## Calculated density of states near the Fermi level, substitution energy and maximum atomic spin moment for point defects in crystals that contain cobalt

The 13 point defects in crystals that contain cobalt in this table are compared by density of states near the Fermi level, substitution energy and maximum atomic spin moment. The calculations used PBEsol and were run in VASP.

| crystal | crystal structure | defect | DOS within 0.4 eV of the Fermi level (states/eV per atom) | substitution energy (eV) | max. spin moment of an atom (μB) |
|---|---|---|---|---|---|
| La2MgCoO6 | R-3 | Ir-doped, cell of 40 atoms | 0.427 | 0.69 | 1.05 |
| AlCoCu2 | P4mm | Au-doped, cell of 32 atoms | 0.566 | 0.08 | 0.27 |
| GaCo | CsCl type | Pb-doped, cell of 32 atoms | 0.620 | 2.97 | 0.23 |
| AlCo | CsCl type | Mo-doped, cell of 32 atoms | 0.644 | 2.03 | 0.19 |
| ZrCoNiSi2 | I-4m2 | Ta-doped, cell of 25 atoms | 0.657 | 1.63 | 0.31 |
| Ga4FeCo3 | P4/mmm | Hg-doped, cell of 32 atoms | 0.697 | 2.28 | 1.86 |
| Co2Si | Pnma | Ni-doped, cell of 24 atoms | 0.954 | -0.10 | 0.39 |
| Al2CoNi3 | P4mm | Zn-doped, cell of 24 atoms | 0.984 | 1.04 | 1.02 |
| Co | hcp | Ta-doped, cell of 36 atoms | 1.012 | -0.20 | 1.63 |
| Fe2Co3Ni3 | P-4m2 | Mn-doped, cell of 32 atoms | 1.017 | 0.28 | 2.72 |
| VCoSb | half-Heusler | Mo-doped, cell of 24 atoms | 1.046 | 1.01 | 1.30 |
| YCo4B | P6/mmm | Hf-doped, cell of 36 atoms | 1.135 | -0.18 | 1.38 |
| CoRh | WC type | Ru-doped, cell of 36 atoms | 1.270 | 0.05 | 1.90 |

Ru-doped CoRh has the highest density of states near the Fermi level in the table (1.270 states/eV per atom). The lowest density of states near the Fermi level is found for Ir-doped La2MgCoO6 (0.427 states/eV per atom). Sorted by density of states near the Fermi level, the crystals fall roughly into the same order by maximum atomic spin moment. A higher density of states near the Fermi level usually comes with a larger maximum atomic spin moment. Compare Mo-doped AlCo (density of states near the Fermi level 0.644 states/eV per atom, maximum atomic spin moment 0.19 μB) with Ir-doped La2MgCoO6 (density of states near the Fermi level 0.427 states/eV per atom, maximum atomic spin moment 1.05 μB). The density of states near the Fermi level is higher for Mo-doped AlCo, but the maximum atomic spin moment is smaller, contrary to the tendency. The density of states near the Fermi level hardly differs between Ta-doped Co and Mn-doped Fe2Co3Ni3, 1.012 states/eV per atom against 1.017 states/eV per atom, whereas the maximum atomic spin moment differs clearly, 1.63 μB against 2.72 μB. Defect energies are for neutral defects, with atoms exchanged with the pure elements.